### Table of Poisson's ratio and elastic constant C12 for crystals with the cubic perovskite structure

Below are the Poisson's ratio and elastic constant C12 of 11 crystals with the cubic perovskite structure. These were computed, not measured. We used PBEsol as run in Quantum ESPRESSO 7.5.

```
crystal,Poisson's ratio,C12 (GPa)
CsCaF3,0.269,26.37
CsBaH3,0.258,5.27
LiPbBr3,0.360,5.57
KCaF3,0.283,19.37
LiCdCl3,0.356,20.43
TlPbBr3,0.365,5.95
ZrCdO3,0.337,89.95
BaIrO3,0.334,145.32
NaCdCl3,0.346,20.35
RbCaF3,0.274,21.78
ScInO3,0.365,78.36
```

The series KCaF3 0.283, RbCaF3 0.274, CsCaF3 0.269 replaced one element by the next in its group. Each step lowered the Poisson's ratio. In these crystals, the elastic constant C12 did not follow the Poisson's ratio in any clear way. The 3 crystals that contain calcium had a mean Poisson's ratio of 0.275. The others averaged 0.340.